## Films with (010) faces compared by minimum direct gap, ionisation energy and electron affinity

This entry covers 9 films with (010) faces. Their minimum direct gap, ionisation energy and electron affinity come from RPBE calculations run in VASP. Before these calculations, all structures had been relaxed with PBE.

| crystal | crystal structure | film | minimum direct gap (eV) | ionisation energy (eV) | electron affinity (eV) |
|---|---|---|---|---|---|
| AlInCu2O4(010) | C2/m | 7.7 Å | 0.3 | 4.46 | 4.2 |
| SiGe2C3(010) | Cm | 9.6 Å | 0.4 | 4.52 | 4.3 |
| Ge2BiSbTe5(010) | Cm | 12.3 Å | 0.7 | 4.58 | 3.9 |
| Na2Bi2TeS3(010) | Cm | 10.4 Å | 1.0 | 4.63 | 3.6 |
| AlIn2AsP2(010) | Imm2 | 12.4 Å | 1.3 | 5.10 | 3.8 |
| Pb5SeS4(010) | C2/m | 8.6 Å | 1.5 | 4.56 | 3.1 |
| ZnCd2Se2S(010) | Cm | 8.4 Å | 1.7 | 5.75 | 4.1 |
| Si3Ge(010) | P2_1/m | 7.8 Å, H-capped | 2.0 | 4.82 | 3.1 |
| ZrHfO4(010) | Pc | 15.9 Å | 3.9 | 7.07 | 3.3 |

Crystals with a larger minimum direct gap mostly have a higher ionisation energy as well. Pb5SeS4(010) does not fit this tendency. Its minimum direct gap is larger than that of Na2Bi2TeS3(010) (1.5 eV against 1.0 eV), yet its ionisation energy is lower (4.56 eV against 4.63 eV). Of all the crystals listed, ZrHfO4(010) comes out with the highest ionisation energy (7.07 eV), while AlInCu2O4(010) has the lowest (4.46 eV).